# Films with (11-20) faces that contain arsenic: minimum direct gap and ionisation energy

Below are the minimum direct gap and ionisation energy of 18 films with (11-20) faces that contain arsenic. All values come from PBE calculations run in VASP.

```
crystal             crystal structure                    film  minimum direct gap (eV)  ionisation energy (eV)
Ga3AsPN(11-20)                   P3m1                   3.7 Å                      2.2                    5.62
Al3AsP2(11-20)                   P3m1                   5.9 Å                      0.5                    5.48
Al2InAs3(11-20)                  P3m1                   4.2 Å                      1.9                    5.46
Ga2InAs2P(11-20)                 P3m1                   4.1 Å                      1.8                    5.32
Ga2InAs3(11-20)                  P3m1                   4.2 Å                      1.7                    5.20
Al8SbAs4P2N(11-20)                  –   8 Å, N at the surface                      1.3                    5.18
GaIn2As3(11-20)                  P3m1                   4.3 Å                      1.6                    5.16
AlInAs2(11-20)                    R3m                   8.4 Å                      1.2                    5.16
Al4SbAs2P(11-20)                  R3m                   8.2 Å                      1.2                    5.16
Al2SbAs(11-20)                   P3m1                   6.3 Å                      0.9                    5.09
Al3Ga2SbAs4(11-20)                R3m                   8.2 Å                      1.3                    5.04
AlIn2SbAs2(11-20)                P3m1                   8.7 Å                      1.0                    4.92
Al2InSb2As(11-20)                P3m1                   8.7 Å                      1.2                    4.86
In5Sb2As2P(11-20)                 R3m                   8.9 Å                      0.8                    4.81
Al2Ga2Sb3As(11-20)                R3m                   8.7 Å                      1.0                    4.80
In2B2AsP3(11-20)                    –  7 Å, As at the surface                      0.9                    4.76
Al5B5Sb2As8(11-20)                  –  9 Å, Sb at the surface                      0.8                    4.73
Al2BAs3(11-20)                   P3m1                   5.8 Å                      0.2                    4.57
```

Across the table, the ionisation energy tends to be higher in crystals whose minimum direct gap is larger. The tendency does not hold for Al3Ga2SbAs4(11-20) and Al3AsP2(11-20). Although the minimum direct gap of Al3Ga2SbAs4(11-20), 1.3 eV, is larger than that of Al3AsP2(11-20), 0.5 eV, its ionisation energy of 5.04 eV is lower than the 5.48 eV of Al3AsP2(11-20).